Calculated values of shear modulus, elastic constant C13 and elastic constant C12 are reported here for 13 crystals of space group P6_3/mmc. All calculations used PBEsol as implemented in the unnamed code.

| crystal | shear modulus (GPa) | C13 (GPa) | C12 (GPa) |
|---|---|---|---|
| TiC | 80.5 | 91 | 218.17 |
| Mo3SiC2 | 123.4 | 206 | 190.10 |
| WB2 | 232.1 | 200 | 160.88 |
| CrB2 | 249.2 | 128 | 135.32 |
| C | 533.4 | 18 | 106.83 |
| ThAl3 | 44.0 | 63 | 77.16 |
| Zr2InC | 89.1 | 65 | 68.90 |
| Ca3BPO3 | 46.5 | 32 | 45.88 |
| In3Co | 5.4 | 41 | 44.67 |
| Sr3BPO3 | 40.2 | 29 | 38.52 |
| Ba3BPO3 | 29.9 | 26 | 38.50 |
| BaNbS3 | 15.4 | 25 | 38.21 |
| Ge | 46.6 | 25 | 36.79 |

Crystals with a higher shear modulus tend to have a higher elastic constant C12 as well. Compared with TiC, C has a higher shear modulus (533.4 GPa against 80.5 GPa) but a lower elastic constant C12 (106.83 GPa against 218.17 GPa), contrary to the tendency. The shear modulus decreases steadily through the series Ca3BPO3 46.5 GPa, Sr3BPO3 40.2 GPa, Ba3BPO3 29.9 GPa, in which one element is replaced by the next heavier member of its group. The 4 crystals that contain carbon have a mean shear modulus of 206.6 GPa. For the others the mean is 78.8 GPa. Of all entries, C shows the highest shear modulus (533.4 GPa) and In3Co the lowest (5.4 GPa).